Table 1 gives calculated values of lattice parameter a and formation energy for 12 crystals of the Cu3Au type. The calculations used LAK and were run in VASP.

| crystal | a (Å) | formation energy (eV/atom) |
|---|---|---|
| Ni3Si | 3.510 | −0.32 |
| CoNi3 | 3.552 | 0.03 |
| FeNi3 | 3.580 | −0.13 |
| Cu3Pt | 3.749 | −0.20 |
| Cu3Pd | 3.757 | −0.10 |
| Cu3Au | 3.813 | −0.04 |
| TaRh3 | 3.926 | −0.60 |
| AgPt3 | 4.052 | −0.01 |
| Pt3Sn | 4.079 | −0.35 |
| InPt3 | 4.081 | −0.44 |
| Mg3Pd | 4.207 | −0.32 |
| Al3Pb | 4.403 | 0.50 |

Across the table, the formation energy is highest for Al3Pb and lowest for TaRh3. The two values are 0.50 eV/atom and −0.60 eV/atom. Within this table, the lattice parameter a and the formation energy show no evident correlation.